Below are the elastic constant C12 and shear modulus of 7 crystals that contain zinc. All values were calculated with PBEsol in the unnamed code.

```
crystal     structure  C12 (GPa)  shear modulus (GPa)
Mg2ZnHgTe4      I-42m      35.08                 14.3
Mg2ZnCdSe4      I-42m      46.16                 17.5
ZnTlAsSe          R3m      38.17                 21.9
MgZn3C4N8        R-3m      64.57                 30.7
MgZnCuO3         P3m1     118.30                 34.2
HfZnO3            R-3     167.60                 39.8
Zn2SiSnP4         I-4      59.00                 46.4
```

As a tendency, the shear modulus increases with the elastic constant C12, so crystals with a higher elastic constant C12 mostly show a higher shear modulus. An exception is MgZnCuO3, whose elastic constant C12 of 118.30 GPa is higher than that of Zn2SiSnP4 (59.00 GPa), while its shear modulus, 34.2 GPa, is lower than that of Zn2SiSnP4, 46.4 GPa. Zn2SiSnP4 has the highest shear modulus in the table, 46.4 GPa, and Mg2ZnHgTe4 has the lowest, 14.3 GPa.